Calculations with MACE-MPA-0 in MACE 0.3.16 were made for 9 crystals of space group Pm, and the bulk modulus, Poisson's ratio, transverse speed of sound and Young's modulus obtained from them are listed below.

\begin{tabular}{lrrrr}
\hline
crystal & bulk modulus (GPa) & Poisson's ratio & transverse speed of sound (km/s) & Young's modulus (GPa) \\
\hline
Ta3Nb3C5N & 258.2 & 0.36 & 2.746 & 211.54 \\
PtIr3Si3Ge & 202.3 & 0.31 & 2.633 & 232.61 \\
Al4CoNiPt2 & 166.4 & 0.33 & 2.631 & 174.20 \\
V5Ni4Pt4Ge3 & 165.4 & 0.38 & 1.981 & 122.79 \\
Mg6ScAl2GaO12 & 143.4 & 0.38 & 3.299 & 99.47 \\
Ti3IrSi4 & 142.4 & 0.31 & 3.072 & 161.27 \\
SiGeSn4N8 & 139.4 & 0.37 & 2.677 & 105.98 \\
Al2AgAu & 90.1 & 0.35 & 1.875 & 81.06 \\
AlB3Sb2As2 & 87.0 & 0.32 & 2.671 & 95.33 \\
\hline
\end{tabular}

- As a tendency, the bulk modulus increased along with the Young's modulus across the table.
- An exception was found in PtIr3Si3Ge and Ta3Nb3C5N. Although the Young's modulus was higher for PtIr3Si3Ge (232.61 GPa) than for Ta3Nb3C5N (211.54 GPa), the bulk modulus of PtIr3Si3Ge was lower: 202.3 GPa against 258.2 GPa.
- The 4 crystals that contain aluminium had a mean Young's modulus of 112.52 GPa, the others one of 166.84 GPa.

It should be kept in mind that some of these crystals existed only on paper, and calculations of this kind did not establish whether each could be made.